Below are the work function and density of states near the Fermi level for 16 films with (0001) faces, calculated with PBEsol as implemented in VASP.

\begin{tabular}{lrrrr}
\hline
crystal & crystal structure & film & work function (eV) & DOS within 0.2 eV of the Fermi level (states/eV per atom) \\
\hline
LiSc(0001) & – & 10 Å, Sc at the surface & 3.789 & 1.4 \\
Ru3W(0001) & P6\_3/mmc & 4.3 Å & 4.975 & 1.1 \\
CoPd(0001) & – & 8 Å, Pd at the surface & 5.196 & 1.0 \\
AgPd2(0001) & – & 7 Å, Pd at the surface & 5.415 & 1.0 \\
Re(0001) & hcp & 11.1 Å & 5.037 & 0.8 \\
Co(0001) & – & 8 Å, Co at the surface & 5.088 & 0.8 \\
Zr6BCN2(0001) & – & 10 Å, B at the surface & 5.018 & 0.8 \\
TiNi3(0001) & P6\_3/mmc & 14.4 Å & 5.126 & 0.6 \\
CdAg3(0001) & P6\_3/mmc & 9.5 Å & 4.609 & 0.4 \\
ZnGa2(0001) & – & 7 Å, Ga at the surface & 3.780 & 0.4 \\
Mg(0001) & R-3m & 20.8 Å & 3.722 & 0.4 \\
Mg3Au(0001) & – & 8 Å, Mg at the surface & 3.330 & 0.4 \\
Al3Cu2(0001) & – & 10 Å, Al at the surface & 4.268 & 0.4 \\
Au(0001) & P6\_3/mmc & 16.8 Å & 5.250 & 0.3 \\
Sc2S2O(0001) & – & 7 Å, S at the surface & 5.641 & 0.2 \\
Sn(0001) & P6\_3/mmc & 15.1 Å, H-capped & 4.459 & 0.0 \\
\hline
\end{tabular}

Of all the entries, Sc2S2O(0001) shows the largest work function (5.641 eV) and Mg3Au(0001) the smallest (3.330 eV). Sorting by density of states near the Fermi level tells little about the work function here, as the two do not appear to be related.